Minimum optical phonon frequency, Poisson's ratio and maximum zone-centre phonon frequency without LO shift across a set of crystals of space group P4/mmm

Below, minimum optical phonon frequency, Poisson's ratio and maximum zone-centre phonon frequency without LO shift for 9 crystals of space group P4/mmm. All of it was calculated in UPET 0.3.1 at the PET-MAD-S 1.6 level.

| crystal | min. optical phonon at Γ (cm⁻¹) | Poisson's ratio | max. phonon at Γ, no LO shift (cm⁻¹) |
|---|---|---|---|
| InAg2Au | 69 | 0.39 | 143.22 |
| Zr2TiIn | 93 | 0.33 | 203.99 |
| Ti3Zn2W | 105 | 0.34 | 264.00 |
| TiIr2W | 86 | 0.33 | 269.94 |
| Zr2TiAl | 119 | 0.35 | 272.07 |
| ZrAl | 257 | 0.28 | 293.77 |
| TiAl2W | 132 | 0.30 | 330.05 |
| YSc2P3 | 68 | 0.20 | 349.11 |
| CsMg4AsN2 | 23 | 0.24 | 474.97 |

Poisson's ratio and maximum zone-centre phonon frequency without LO shift roughly move against each other: where the Poisson's ratio is higher, the maximum zone-centre phonon frequency without LO shift is mostly lower. Compare Zr2TiAl and Zr2TiIn. The Poisson's ratio of Zr2TiAl is higher (0.35 against 0.33), but its maximum zone-centre phonon frequency without LO shift is higher (272.07 cm⁻¹ against 203.99 cm⁻¹). The mean Poisson's ratio is 0.33 for the 5 crystals that contain titanium and 0.28 for all the others.